The minimum direct gap, electron affinity and ionisation energy of 6 films that contain tin are listed in the table below. All values were calculated with RPBE in SIESTA. The calculations were carried out on structures that had already been relaxed with PBEsol.

<table>
<tr><th>crystal</th><th>crystal structure</th><th>film</th><th>minimum direct gap (eV)</th><th>electron affinity (eV)</th><th>ionisation energy (eV)</th></tr>
<tr><td>GeSn(0001)</td><td>R-3m</td><td>7.1 Å, H-capped</td><td>0.4</td><td>4.147</td><td>4.51</td></tr>
<tr><td>GeSn2N4(010)</td><td>P2_1/m</td><td>6.6 Å</td><td>0.5</td><td>5.082</td><td>5.54</td></tr>
<tr><td>HfSnS4(100)</td><td>P2_1</td><td>12.4 Å</td><td>0.7</td><td>5.734</td><td>6.34</td></tr>
<tr><td>Cs2SnBr6(111)</td><td>Fm-3m</td><td>12.5 Å</td><td>1.7</td><td>4.396</td><td>6.05</td></tr>
<tr><td>Si3Sn(11-20)</td><td>R3m</td><td>4.0 Å, H-capped</td><td>2.2</td><td>2.817</td><td>4.97</td></tr>
<tr><td>HfSnO4(010)</td><td>P2_1/m</td><td>3.5 Å</td><td>3.0</td><td>4.556</td><td>7.51</td></tr>
</table>

A broad positive relation between electron affinity and ionisation energy is seen: the crystals with a larger electron affinity mostly show a higher ionisation energy. The tendency does not hold for GeSn(0001) and Si3Sn(11-20). With an electron affinity of 4.147 eV, GeSn(0001) exceeds Si3Sn(11-20) (2.817 eV), but its ionisation energy, 4.51 eV, is lower than that of Si3Sn(11-20), 4.97 eV. The highest ionisation energy in the table is found for HfSnO4(010) (7.51 eV), and the lowest ionisation energy for GeSn(0001) (4.51 eV).